Comparison of formation energy and volume per atom across crystals of three elements

The values of formation energy and volume per atom shown here for 13 crystals of three elements come from PBEsol calculations carried out in the unnamed plane-wave code. No calculation is needed for the mean atomic mass, which is fixed by the chemical formula.

```
crystal,mean atomic mass (u),formation energy (eV/atom),volume per atom (Å³)
Zr4SiO10 (R-3m),36.9,-3.1030,10.259
Ti2TaC3 (Immm),52.1,-0.9074,10.271
LiWO3 (cubic perovskite),47.8,-2.1105,11.487
HfNb3O8 (Immm),48.8,-2.7716,11.894
TiMo2Si6 (C222),45.4,-0.6136,13.397
MnCoGe2 (P6/mmm),64.8,-0.2251,13.893
Rh2SiGe (P2_1/c),76.6,-0.7416,14.246
Ta3WSi8 (C2),79.3,-0.2561,14.437
In2Sn3O6 (I4/mmm),62.0,-1.0762,15.375
Ni2PBr (P-4m2),57.1,-0.1123,16.699
Y4S5O (P2_12_12),53.2,-2.3190,21.657
NaCo4Sb12 (Im-3),101.2,-0.2344,21.755
ZrHf3Pb8 (Cm),190.4,0.0197,24.490
```

There is a general tendency here: where the mean atomic mass is higher, the volume per atom is usually larger as well. This does not hold for Rh2SiGe and Y4S5O. The mean atomic mass of Rh2SiGe is higher (76.6 u against 53.2 u), but its volume per atom of 14.246 Å³ is smaller than the 21.657 Å³ of Y4S5O. The same happens with Ti2TaC3 and TiMo2Si6: Ti2TaC3 has the higher mean atomic mass (52.1 u vs 45.4 u), while its volume per atom (10.271 Å³) is smaller than that of TiMo2Si6 (13.397 Å³). ZrHf3Pb8 has the largest volume per atom in the table, at 24.490 Å³, while Zr4SiO10 has the smallest volume per atom, at 10.259 Å³.